Table of volume per atom and density for crystals that contain nitrogen

For 14 crystals that contain nitrogen, the volume per atom and density were calculated at the PBEsol level using VASP 6.6.1. The results are collected in the following table.

| crystal | structure | volume per atom (Å³) | density (g/cm³) |
|---|---|---|---|
| In2B3N5 | C2 | 9.29 | 5.94 |
| Ta2N3 | Pnma | 9.84 | 13.63 |
| TaNb4VN6 | Amm2 | 10.12 | 9.40 |
| Zr2VWN4 | Cm | 10.69 | 9.19 |
| Hf3NbN4 | R-3m | 11.11 | 12.78 |
| Hf4TaC2N3 | R-3m | 11.42 | 13.97 |
| Zr4NbN5 | Immm | 11.53 | 7.60 |
| Ga2AsN3 | R3 | 12.47 | 5.69 |
| TaSN | P4/nmm | 12.59 | 9.98 |
| MnAl3N | P4/mmm | 12.67 | 3.93 |
| Al4Ga4SbN7 | Pm | 12.91 | 4.88 |
| Al3Ga2InPN5 | Cm | 12.99 | 4.65 |
| BaCSNCl | P2_1/m | 22.79 | 3.36 |
| Ba2C2S2IN2Cl | Pm | 24.93 | 3.68 |

At one end of the volume per atom range stands Ba2C2S2IN2Cl with 24.93 Å³. At the other end stands In2B3N5 with 9.29 Å³. The density and the volume per atom tend to run in opposite directions: where the density is higher, the volume per atom is usually smaller. An exception: Hf4TaC2N3 has a higher density than In2B3N5 (13.97 g/cm³ and 5.94 g/cm³), but the volume per atom of Hf4TaC2N3, 11.42 Å³, is larger than that of In2B3N5, 9.29 Å³. Density equals the mean atomic mass divided by the volume per atom. For Hf4TaC2N3 the mean atomic mass is 96.1 u, for In2B3N5 it is 33.2 u. The heavier atoms of Hf4TaC2N3 more than offset its larger volume per atom, which makes Hf4TaC2N3 the denser crystal.